**Crystals that contain niobium: effective electron masses**

The effective electron masses shown here for 9 crystals that contain niobium were not measured but calculated, with PBEsol as implemented in CP2K. The calculations used structures that had previously been relaxed with r2SCAN. Values of the mean atomic mass were taken from the chemical formula and did not come from the calculations.

```
crystal     structure  mean atomic mass (u)  electron mass (mₑ)
Li7NbO6            R3                  17.0               2.391
BaLiTiNbO6      F-43m                  38.1               0.452
Li2TaNbO6       Fm-3m                  38.4               0.393
YNbO4            P2/c                  41.0               1.814
KBaTiNbO6       F-43m                  41.3               0.451
Sr3Nb2O8         R-3m                  44.4               0.429
Y2TaNbO8           C2                  48.3               2.940
Nb2S5            Pbam                  49.4               0.414
Ta4Nb2O15          Cm                  54.7               1.779
```

For these crystals, the mean atomic mass was not a useful guide to the effective electron mass, as the two showed no clear relation. The crystals YNbO4 and KBaTiNbO6 had nearly the same mean atomic mass (41.0 u and 41.3 u) but clearly different values of effective electron mass (1.814 mₑ and 0.451 mₑ).